**A table of point defects in crystals that contain phosphorus and their outward shift of the neighbours and maximum shift of a host atom**

The table lists 13 point defects in crystals that contain phosphorus. For each one it gives the outward shift of the neighbours and maximum shift of a host atom. All values were calculated with SevenNet-l3i5 in SevenNet.

| crystal | crystal structure | defect | mean outward shift of neighbours (Å) | max. shift of a host atom (Å) |
|---|---|---|---|---|
| In3As2P | P3m1 | As vacancy (site 2 of 2), cell of 23 atoms | −0.436 | 1.174 |
| KCrP2S7 | C2 | S vacancy (site 4 of 4), cell of 32 atoms | −0.308 | 0.512 |
| Al4As3P | Pmm2 | Al vacancy (next to 4 As), −2.4% biaxial strain in the (001) plane, cell of 31 atoms | −0.266 | 0.280 |
| Al4AsP3 | Amm2 | P vacancy (site 1 of 2), cell of 31 atoms | −0.218 | 0.629 |
| K4CdP2 | R-3m | K vacancy (10-fold site), cell of 27 atoms | −0.134 | 0.414 |
| AlGa2P3 | P3m1 | P vacancy (next to 3 Al and 1 Ga), cell of 23 atoms | −0.116 | 0.374 |
| AlGa3AsP3 | R3m | P-on-As antisite, cell of 32 atoms | −0.071 | 0.096 |
| CrAsP | C2/m | P-on-As antisite, cell of 36 atoms | −0.048 | 0.125 |
| Al2GaInP4 | R3m | P-on-Ga antisite, cell of 32 atoms | 0.013 | 0.103 |
| GaIn3P4 | P-43m | Ga-on-P antisite, cell of 32 atoms | 0.061 | 0.138 |
| CaZn2P2 | P-3m1 | Zn vacancy, cell of 29 atoms | 0.063 | 0.161 |
| KMgP | P4/nmm | Mg vacancy, cell of 23 atoms | 0.157 | 0.157 |
| Al3AsP2 | P3m1 | Al-on-P antisite (site 1 of 2), cell of 24 atoms | 0.162 | 0.214 |

The outward shift of the neighbours and the maximum shift of a host atom tend to move in opposite directions. Where the outward shift of the neighbours is larger, the maximum shift of a host atom is usually smaller. The tendency does not hold for the Al-on-P antisite in Al3AsP2 and the P-on-As antisite in AlGa3AsP3. With 0.162 Å against −0.071 Å, the Al-on-P antisite in Al3AsP2 has the larger outward shift of the neighbours, but with 0.214 Å against 0.096 Å, its maximum shift of a host atom is larger. The Zn vacancy in CaZn2P2 and the P-on-As antisite in CrAsP also go against the trend. The Zn vacancy in CaZn2P2 has the larger outward shift of the neighbours, 0.063 Å against −0.048 Å. Yet its maximum shift of a host atom is larger, at 0.161 Å against 0.125 Å.